We ran LAK calculations in VASP on 21 crystals that contain hydrogen and collected their formation energy, volume per atom and band gap in the table below. No calculation is needed for the mean atomic mass: it follows from the chemical formula.

```
crystal,mean atomic mass (u),formation energy (eV/atom),volume per atom (Å³),band gap (eV)
TiH2 (I4/mmm),16.63,-0.49,7.286,0.000
TaHO3 (R-3c),45.99,-2.26,9.114,3.066
K2CdH4 (I4/mmm),27.81,-0.22,16.776,1.940
K2CaH4 (I4/mmm),17.47,-0.45,19.493,3.996
TiH2 (fluorite),16.63,-0.49,7.318,0.000
YScH6O6 (P-6),16.85,-2.09,8.229,4.417
CsZnH3 (cubic perovskite),40.26,-0.03,14.498,0.000
CsBaH3 (cubic perovskite),54.65,-0.43,27.990,2.572
LaYH6O6 (P-6),23.56,-2.16,9.606,4.106
K2ZnH4 (I4/mmm),21.09,-0.24,14.446,1.999
KHCl2 (I4/mcm),27.75,-1.49,22.569,6.341
CsCaH3 (cubic perovskite),35.20,-0.54,19.567,3.803
CaHF (half-Heusler),20.03,-2.50,13.513,5.243
Li2HClO (Pnma),13.27,-1.87,14.534,5.567
SrHF (half-Heusler),35.88,-2.50,16.569,4.883
La2H2C (I-4m2),58.37,-0.30,26.999,0.000
Ca2HN (P-3m1),23.79,-0.81,16.525,1.963
LiSrH3 (cubic perovskite),19.52,-0.61,11.125,2.646
CsCdH3 (cubic perovskite),49.67,-0.12,16.841,0.000
KHBr2 (I4/mcm),49.98,-1.27,26.924,5.269
CsSrH3 (cubic perovskite),44.71,-0.51,23.148,3.340
```

There is a rough trend in the table: a higher mean atomic mass mostly comes with a larger volume per atom. For TaHO3 and K2CaH4 the rule breaks down. The mean atomic mass is 45.99 u for TaHO3 and 17.47 u for K2CaH4, while the volume per atom is 9.114 Å³ for TaHO3 and 19.493 Å³ for K2CaH4, so the volume per atom of TaHO3 is smaller. No crystal in the table has a volume per atom above that of CsBaH3 (27.990 Å³) or below that of TiH2 (I4/mmm) (7.286 Å³).